**Computed band gaps of crystals that contain zinc**

The data cover 10 crystals that contain zinc. Their band gaps were computed in GPAW at the HSE06@PBE level. A prior relaxation with PBE provided the structures for these calculations. The mean atomic mass is not a result of the calculations. It follows from the formula.

| crystal | structure | mean atomic mass (u) | band gap (eV) |
|---|---|---|---|
| Zn3P2 | Ia-3 | 51.6 | 1.0 |
| ZnGeAsP | I2_12_12_1 | 61.0 | 1.3 |
| Li2Zn2AsP | P-4m2 | 41.8 | 1.6 |
| Zn3AlGa2Tl3O12 | Cm | 55.6 | 2.0 |
| MgZnCdS3 | Cmc2_1 | 49.7 | 2.9 |
| MgZn2O3 | Ama2 | 33.8 | 3.2 |
| MgZn3S4 | P3m1 | 43.6 | 3.3 |
| MgZnSiGeN4 | P1 | 30.8 | 4.2 |
| Zn3CdF8 | Pm-3m | 38.4 | 5.1 |
| Ca3ZnF8 | Cmmm | 28.1 | 7.3 |

A larger band gap tends to go with a lower mean atomic mass. The rule does not hold for every pair. MgZnCdS3 and Li2Zn2AsP form an exception. The band gap of MgZnCdS3 is 2.9 eV, against 1.6 eV for Li2Zn2AsP. The mean atomic mass of MgZnCdS3 is 49.7 u, which is higher than the 41.8 u of Li2Zn2AsP.